This table holds calculated maximum atomic spin moment, density and mean nearest-neighbour distance for 6 crystals of two elements. The method was HSE06, and the unnamed program.

```
crystal             max. spin moment of an atom (μB)  density (g/cm³)  mean nearest-neighbour distance (Å)
AmO2 (fluorite)                                 4.97            11.77                                 2.33
FePd3 (P4/mmm)                                  3.91            10.72                                 2.73
FePt3 (P4/mmm)                                  3.89            18.18                                 2.74
FeNi3 (Cu3Au type)                              3.56             8.54                                 2.52
CrN (rock salt)                                 2.54             6.01                                 2.09
MnGa4 (Im-3m)                                   1.83             6.36                                 2.42
```

The largest maximum atomic spin moment in the table is that of AmO2, at 4.97 μB, and the smallest is that of MnGa4, at 1.83 μB. A larger maximum atomic spin moment mostly goes together with a higher density in this table. An exception is found in AmO2 and FePt3: the maximum atomic spin moment of AmO2 is larger (4.97 μB against 3.89 μB), but its density of 11.77 g/cm³ is lower than the 18.18 g/cm³ of FePt3.